# A survey of shear modulus and Grüneisen parameter in crystals that contain tellurium

The following table gathers calculated values of the shear modulus and Grüneisen parameter for 10 crystals that contain tellurium. All of them come from PBEsol calculations carried out in VASP 6.6.1.

```
crystal,structure,shear modulus (GPa),Grüneisen parameter at 300 K
Sn3PbTe4,Pm-3m,30,2.19
Zn3BeTe4,P-43m,27,0.88
Pt4TeS3,I-42m,25,0.48
ZnCu2GeTe4,I-42m,24,0.93
ZnAl2Te4,I-4,21,0.65
TeSe,C2,20,1.04
Ba2TeSe,P4/mmm,20,1.57
BeHg3Te4,P-43m,18,0.78
Cd2TeSe,Cm,14,0.36
K4TeSe,P4/mmm,8,1.32
```

The Grüneisen parameter does not follow the shear modulus in any recognisable way across this set.